The table below lists the lattice parameter a and minimum optical phonon frequency of 7 crystals of space group R3m that contain sulfur, all calculated with optB88-vdW in CP2K 2026.2.

| crystal | a (Å) | min. optical phonon at Γ (cm⁻¹) |
|---|---|---|
| WS2 | 3.192 | 286.00 |
| MoS2 | 3.210 | 274.43 |
| TaS2 | 3.336 | 221.93 |
| ReSeS | 3.233 | 159.56 |
| ReTeS | 3.367 | 112.07 |
| AlTlSeS | 3.714 | 47.68 |
| GeSb2Te2S2 | 4.156 | 40.16 |

On the whole, crystals with a larger lattice parameter a have a lower minimum optical phonon frequency, though the rule is not strict. The comparison of TaS2 with ReSeS goes against the trend. With 3.336 Å to 3.233 Å, TaS2 has the larger lattice parameter a, but with 221.93 cm⁻¹ to 159.56 cm⁻¹, its minimum optical phonon frequency is the higher of the two. For lattice parameter a, GeSb2Te2S2 sits at the upper end of the table with 4.156 Å and WS2 at the lower end with 3.192 Å. Although TaS2 and ReTeS barely differ in lattice parameter a (3.336 Å and 3.367 Å), their minimum optical phonon frequency is clearly different (221.93 cm⁻¹ and 112.07 cm⁻¹).